Results for crystals of space group Pmmn that contain selenium: lattice parameter b, formation energy and lattice parameter a

Listed are 6 crystals of space group Pmmn that contain selenium with their lattice parameter b, formation energy and lattice parameter a, as calculated in VASP 6.6.1 with PBE+D3(BJ).

```
crystal   b (Å)  formation energy (eV/atom)   a (Å)
Ta2Se5   15.265                     -0.3296  4.7203
WMoSe4   12.755                     -0.6179  3.2800
TaWSe4   12.682                     -0.6682  3.3489
NbWSe4   12.620                     -0.6960  3.3515
TaMoSe4  12.568                     -0.7310  3.3547
NbMoSe4  12.507                     -0.7564  3.3530
```

In lattice parameter a, the table spanned 3.2800 Å (WMoSe4) to 4.7203 Å (Ta2Se5). The lattice parameter a and the formation energy did not follow each other in any clear way here. Crystals that contain tungsten, 3 in all, averaged 3.3268 Å in lattice parameter a, against 3.8093 Å for the remaining ones.